Computed lattice parameter a and minimum direct gap of crystals of space group I4/mmm that contain sulfur

Using Quantum ESPRESSO with PBEsol, the lattice parameter a and minimum direct gap were calculated for 6 crystals of space group I4/mmm that contain sulfur, and the table below presents them side by side. The column for mean atomic mass stands apart from the rest, because it is determined by the formula rather than obtained from the calculations.

```
crystal	mean atomic mass (u)	a (Å)	minimum direct gap (eV)
Ba3La2S6	80.20	5.3412	2.16
BaS2	67.15	4.2663	1.15
SrCu2S2	55.77	3.7338	1.00
Zr2Pb3S7	85.71	4.9417	0.98
Pb5Te4S	157.85	4.4905	0.27
Pb3SeS2	127.45	4.2215	0.15
```

Ba3La2S6 stands out with a minimum direct gap of 2.16 eV, the largest in the table, while the minimum direct gap of Pb3SeS2, at 0.15 eV, is the smallest. A general trend links the two properties, in that a larger minimum direct gap usually comes with a lower mean atomic mass. Ba3La2S6 and SrCu2S2 run against this tendency. Ba3La2S6 has the larger minimum direct gap (2.16 eV against 1.00 eV), while its mean atomic mass of 80.20 u is higher than the 55.77 u of SrCu2S2. If we separate out the 3 crystals that contain lead, their mean minimum direct gap is 0.47 eV, while the others average 1.44 eV.